We calculated the electron affinity and ionisation energy of 8 films that contain cadmium with PBEsol+D3(BJ). The runs were done in GPAW 26.7.0. The table shows the results. The crystal structures were relaxed beforehand with a different method, PBEsol.

| crystal | crystal structure | film | electron affinity (eV) | ionisation energy (eV) |
|---|---|---|---|---|
| Cd2As2O7(110) | C2/m | 16.4 Å | 5.324 | 7.11 |
| Cd2As2SO6(110) | – | 11 Å, S at the surface | 4.897 | 6.72 |
| Cd2As2SeO6(110) | – | 11 Å, Se at the surface | 4.630 | 6.22 |
| MgCdSe2(110) | Pmn2_1 | 7.6 Å | 4.494 | 5.53 |
| ZnCd2SeS2(100) | Imm2 | 8.1 Å | 4.204 | 5.93 |
| ZnCdSeS(11-20) | R3m | 8.1 Å | 4.130 | 5.88 |
| MgCdTeS(11-20) | P3m1 | 6.5 Å | 3.785 | 5.86 |
| ZnBe3Cd2Te3Se3(10-10) | P31m | 6.1 Å | 3.546 | 5.66 |

Crystals with a larger electron affinity mostly have a higher ionisation energy. One exception is MgCdSe2(110). It has a larger electron affinity than ZnCdSeS(11-20) (4.494 eV against 4.130 eV), but a lower ionisation energy (5.53 eV against 5.88 eV). The electron affinity is largest for Cd2As2O7(110) (5.324 eV) and smallest for ZnBe3Cd2Te3Se3(10-10) (3.546 eV). Among the crystals, 3 contain oxygen. On average, their electron affinity is 4.950 eV. The remaining crystals average 4.032 eV.